# Crystals of three elements and their calculated degree of spin polarisation near the Fermi level and net spin moment per atom

The table below lists the degree of spin polarisation near the Fermi level and net spin moment per atom of 14 crystals of three elements, all calculated with rSCAN in GPAW. Each structure was first relaxed with PBEsol, and these calculations started from the result.

| crystal | degree of spin polarisation (%) | net moment per atom (μB) |
|---|---|---|
| LiIrF6 (R-3) | 100.0 | 0.250 |
| Mn2Al3Co (P4/mmm) | 25.5 | 0.825 |
| VPtSi (half-Heusler) | 100.0 | 0.333 |
| Co2NCl (P3m1) | 1.5 | 0.800 |
| FeCoCu (P3m1) | 72.9 | 1.461 |
| KTiSe2 (R3m) | 97.9 | 0.250 |
| MnFeB8 (P2/m) | 23.3 | 0.052 |
| CeRu2Si2 (I4/mmm) | 37.1 | 0.097 |
| FeAuPt2 (P4/mmm) | 58.7 | 1.065 |
| Fe2TeSe (P-6m2) | 43.0 | 1.170 |
| MnGaCo2 (Heusler) | 22.0 | 1.085 |
| KVSe2 (R3m) | 100.0 | 0.500 |
| Fe4Si3Pb (R3) | 49.4 | 0.754 |
| Cs2CuF6 (Fm-3m) | 100.0 | 0.111 |

No consistent trend links the net spin moment per atom to the degree of spin polarisation near the Fermi level in these data. The net spin moment per atom is largest for FeCoCu (1.461 μB) and smallest for MnFeB8 (0.052 μB). Averaged over the 4 crystals that contain cobalt, the net spin moment per atom is 1.043 μB, whereas the remaining crystals average 0.458 μB.